Calculations with PBE in CP2K gave the maximum atomic spin moment and maximum gap near the Fermi level of 10 zinc vacancies, which are listed in the table. All crystal structures came from an earlier relaxation with PBEsol.

| crystal | crystal structure | defect | max. spin moment of an atom (μB) | max. gap near the Fermi level (eV) |
|---|---|---|---|---|
| ZnCr2O4 | spinel | Zn vacancy, cell of 27 atoms | 2.906 | 0.9 |
| ZnGa2O4 | spinel | Zn vacancy, cell of 27 atoms | 0.484 | 2.3 |
| MgZnO2 | P-4m2 | Zn vacancy, cell of 31 atoms | 0.353 | 2.0 |
| ZnSiO3 | R32 | Zn vacancy, cell of 39 atoms | 0.241 | 3.3 |
| La2ZnNiO6 | R-3 | Zn vacancy, cell of 39 atoms | 0.158 | 0.8 |
| ZnS | wurtzite | Zn vacancy, cell of 35 atoms | 0.000 | 2.3 |
| ZnTe | P6_3mc | Zn vacancy (site 2 of 2), cell of 31 atoms | 0.000 | 1.3 |
| Zn2Cd3TeS4 | I-4m2 | Zn vacancy, cell of 29 atoms | 0.000 | 1.2 |
| Zn5Te3S2 | R3m | Zn vacancy (site 2 of 5), cell of 29 atoms | 0.000 | 0.2 |
| MgZn2O3 | P31m | Zn vacancy (site 2 of 2), cell of 35 atoms | 0.000 | 1.8 |

The Zn vacancy in ZnSiO3 came out with the largest maximum gap near the Fermi level (3.3 eV), while the Zn vacancy in Zn5Te3S2 had the smallest (0.2 eV). The table showed no evident trend linking the maximum atomic spin moment to the maximum gap near the Fermi level. The 3 crystals that contain tellurium had a mean maximum gap near the Fermi level of 0.9 eV, the others one of 1.9 eV.